Crystals that contain carbon, with computed density, mean nearest-neighbour distance and Fermi velocity

The following values of density, mean nearest-neighbour distance and Fermi velocity were computed for 14 crystals that contain carbon. All calculations were performed with r2SCAN in GPAW.

```
crystal    structure  density (g/cm³)  mean nearest-neighbour distance (Å)  mean Fermi velocity (×10⁵ m/s)
TaC          WC type            13.92                                 2.27                            3.83
HfNbCN           R3m            10.72                                 2.24                            6.76
HfNbC2        P4/mmm            10.35                                 2.27                            7.46
TiTaCN        P4/mmm            10.20                                 2.18                            8.32
TaMoSiC          R3m             9.73                                 2.27                            3.90
NbMoC2          Pmm2             8.09                                 2.21                            3.67
NbC         P6_3/mmc             6.64                                 2.14                            6.06
ZrC2          P6/mmm             6.51                                 2.06                            8.63
NbC      zinc blende             6.21                                 2.09                            5.94
ZrVC2         P4/mmm             6.21                                 2.21                            4.13
NbAlC2        P4/mmm             5.68                                 2.19                            4.91
GaBC           P-6m2             4.78                                 1.96                            7.93
Si3C             R3m             2.72                                 2.03                            6.76
KC2           I4/mmm             1.56                                 1.84                            1.07
```

No clear relation between the Fermi velocity and the mean nearest-neighbour distance can be seen in this table. Of the crystals listed, ZrC2 has the highest Fermi velocity (8.63 ×10⁵ m/s), while KC2 has the lowest Fermi velocity (1.07 ×10⁵ m/s).